The table lists 9 sheets that contain aluminium together with their energy above the bulk and band gap, calculated with PBE+D3(BJ) in VASP.

```
crystal             form  energy above the bulk (J/m²)  band gap (eV)
NbAlAs2Br2  single layer                         0.362          0.477
AlOF            3 layers                         0.297          5.572
VAlSe4          2 layers                         0.494          0.000
ZnAl2P2I2       2 layers                         0.343          1.063
AlB3P2N2        2 layers                         0.392          1.565
Al2CuS4         2 layers                         0.812          0.000
ScAlO3          4 layers                         1.779          0.000
Ti5AlI2     single layer                         0.436          0.000
AlGaTe2         3 layers                         0.307          0.930
```

Crystals with a higher energy above the bulk tend to have a smaller band gap. Of AlB3P2N2 and AlGaTe2, it is AlB3P2N2 that has the higher energy above the bulk (0.392 J/m², against 0.307 J/m² for AlGaTe2). Its band gap, however, is larger: 1.565 eV against 0.930 eV.